# Substitution energy and maximum atomic spin moment across a set of lead-doped crystals

For 13 lead-doped crystals, we collect here the substitution energy and maximum atomic spin moment as calculated with PBE using VASP 6.6.1.

| crystal | crystal structure | defect | substitution energy (eV) | max. spin moment of an atom (μB) |
|---|---|---|---|---|
| V3Al | Pm-3n | Pb-doped, cell of 32 atoms | 1.4 | 0.00 |
| Al2TeSe | – | Pb-doped, sheet, cell of 36 atoms | 1.7 | 0.10 |
| Sc2CdS4 | I-4 | Pb-doped, cell of 35 atoms | 4.0 | 0.12 |
| Ga6AsN5 | P31m | Pb-doped, cell of 36 atoms | 2.9 | 0.14 |
| Ti2InFe4As | R-3m | Pb-doped, cell of 32 atoms | 1.2 | 0.15 |
| Al5GaN6 | P31m | Pb-doped, cell of 36 atoms | 6.7 | 0.16 |
| ScPO4 | I-4 | Pb-doped, cell of 24 atoms | 7.6 | 0.18 |
| Na3Sb | P6_3/mmc | Pb-doped, cell of 24 atoms | 1.1 | 0.18 |
| AlGa2InO6 | R3 | Pb-doped, cell of 40 atoms | 2.6 | 0.22 |
| AlGaO3 | R-3 | Pb-doped, cell of 40 atoms | 7.8 | 0.24 |
| CaAlF5 | C2/c | Pb-doped, cell of 28 atoms | 7.2 | 0.33 |
| BiFeO3 | R3c | Pb-doped, cell of 30 atoms | 0.8 | 3.70 |
| GaFe3O6 | R3 | Pb-doped, cell of 40 atoms | 3.0 | 3.78 |

At one end of the range sits Pb-doped AlGaO3, with a substitution energy of 7.8 eV. At the other end is Pb-doped BiFeO3, with 0.8 eV. Within this table, the substitution energy and the maximum atomic spin moment show no clear relation to each other. Splitting the table helps here: the 3 crystals that contain iron average 1.7 eV in substitution energy, the remaining ones 4.3 eV.

The energies below are for neutral defects, where atoms are exchanged with the pure elements.